# Calculated band gaps, crystals with the zinc-blende structure

The band gaps given here for 8 crystals with the zinc-blende structure came from PBEsol calculations run in Quantum ESPRESSO. All crystal structures came from an earlier relaxation with LDA. The mean atomic mass in the table was not a result of the calculations but followed from the formula. The band gaps here were computed with PBEsol, which usually gives smaller values than measurement.

```
crystal  band gap (eV)  mean atomic mass (u)
MgO               3.69                 20.15
ZnS               2.21                 48.72
TiC               0.32                 29.94
GaSb              0.20                 95.74
WC                0.00                 97.93
MoC               0.00                 53.98
VN                0.00                 32.47
TaC               0.00                 96.48
```

The 4 crystals that contain carbon had a mean band gap of 0.08 eV, the others one of 1.52 eV. In most pairs of crystals, the one with the higher mean atomic mass had the smaller band gap. GaSb and VN did not fit this. The mean atomic mass of GaSb was higher (95.74 u against 32.47 u), but its band gap, 0.20 eV, was larger than the 0.00 eV of VN.